**Computed distance to the site's neighbours, change in volume per atom and substitution energy across zirconium-doped crystals that contain molybdenum**

The table lists the distance to the site's neighbours, change in volume per atom and substitution energy of 8 zirconium-doped crystals that contain molybdenum, calculated with PET-MAD-S 1.6 in UPET.

```
crystal   crystal structure                      defect  mean distance to neighbours (Å)  change in volume (%)  substitution energy (eV)
TaWMoN3                P3m1  Zr-doped, cell of 24 atoms                             2.25                  1.43                     −3.60
Ta3Mo2C5               C2/m  Zr-doped, cell of 30 atoms                             2.28                  0.83                     −0.80
HfMoN2                P-6m2  Zr-doped, cell of 36 atoms                             2.31                  0.26                      0.04
NbMoN2                 P3m1  Zr-doped, cell of 32 atoms                             2.31                  1.06                     −0.98
MoP                 WC type  Zr-doped, cell of 36 atoms                             2.52                  1.19                     −0.93
WMo2              CdI2 type  Zr-doped, cell of 27 atoms                             2.81                  0.87                     −0.04
Mo                      bcc  Zr-doped, cell of 32 atoms                             2.81                  0.73                     −0.24
TaMo              CsCl type  Zr-doped, cell of 32 atoms                             2.84                  0.73                      0.63
```

Of the crystals listed, Zr-doped TaWMoN3 has the largest change in volume per atom (1.43 %) and Zr-doped HfMoN2 the smallest change in volume per atom (0.26 %). Across the table, the substitution energy generally falls as the change in volume per atom rises. The tendency does not hold for Zr-doped MoP and Zr-doped NbMoN2. Although Zr-doped MoP has the larger change in volume per atom, 1.19 % compared with 1.06 %, its substitution energy of −0.93 eV is higher than the −0.98 eV of Zr-doped NbMoN2.